## Computed volume per atom and estimated Vickers hardness across crystals that contain boron

In this experiment the volume per atom and estimated Vickers hardness of 9 crystals that contain boron were computed with PET-OMat-S, and UPET was used for all runs. The table collects the results. Not all of the crystals here are known to be makeable. Some exist only on paper, and the calculations do not settle the question.

| crystal | structure | volume per atom (Å³) | estimated Vickers hardness (GPa) |
|---|---|---|---|
| In2BP3 | I-4m2 | 20.69 | 6 |
| B7Sb2As2P3 | R3m | 14.25 | 16 |
| GaBP2 | P3m1 | 16.01 | 11 |
| GaB3Sb4 | Amm2 | 21.11 | 7 |
| Al3GaB2As6 | Cm | 20.09 | 7 |
| AlGaB2N4 | Pm | 8.58 | 19 |
| GaB3P4 | P-43m | 13.85 | 15 |
| InBAs2 | P-4m2 | 20.89 | 5 |
| GaB2PN2 | P3m1 | 9.87 | 8 |

No crystal here exceeds GaB3Sb4 in volume per atom, which reaches 21.11 Å³, and none falls below AlGaB2N4, which comes to 8.58 Å³. As a rule, where the estimated Vickers hardness is higher, the volume per atom is smaller. The tendency does not hold for B7Sb2As2P3 compared with GaB2PN2. With 16 GPa its estimated Vickers hardness is higher than the 8 GPa of GaB2PN2, while its volume per atom of 14.25 Å³ is larger than 9.87 Å³.